Computed longitudinal speed of sound and elastic constant C44 for crystals that contain hafnium

Using SevenNet at the SevenNet-0 level, I obtained the longitudinal speed of sound and elastic constant C44 of 14 crystals that contain hafnium, as listed below.

| crystal | structure | longitudinal speed of sound (km/s) | C44 (GPa) |
|---|---|---|---|
| HfTi3CN3 | P4mm | 7.91 | 103.7 |
| HfSiO4 | I4_1/amd | 7.10 | 94.1 |
| ZrHfN2 | P-6m2 | 6.21 | 100.2 |
| Sr3Hf2NbO9 | P-3m1 | 6.13 | 88.5 |
| Hf2TiC2O | I4/mmm | 6.11 | 97.7 |
| Hf2Co12P7 | P-6 | 5.84 | 68.2 |
| HfGeN2 | P4/mmm | 5.72 | 36.8 |
| Zr4HfC2O3 | R-3m | 5.63 | 29.1 |
| BaHf2PbO6 | P4/mmm | 5.57 | 74.1 |
| Hf2GeN4 | R3m | 5.17 | 30.6 |
| ZrHfSnS6 | P3m1 | 4.81 | 29.8 |
| HfTiC | R3m | 4.61 | 21.3 |
| HfZnCu2S4 | I-42m | 4.26 | 23.8 |
| LiHf5 | P-62m | 3.09 | 17.3 |

I find the highest elastic constant C44 for HfTi3CN3 (103.7 GPa) and the lowest for LiHf5 (17.3 GPa). Crystals with a higher longitudinal speed of sound mostly have a higher elastic constant C44 as well. The tendency does not hold for HfGeN2 and BaHf2PbO6: although the longitudinal speed of sound of HfGeN2 (5.72 km/s) is higher than that of BaHf2PbO6 (5.57 km/s), the elastic constant C44 of HfGeN2 (36.8 GPa) is lower than that of BaHf2PbO6 (74.1 GPa). Nearly the same longitudinal speed of sound does not mean the same elastic constant C44 here: Zr4HfC2O3 has 5.63 km/s and 29.1 GPa, BaHf2PbO6 has 5.57 km/s and 74.1 GPa.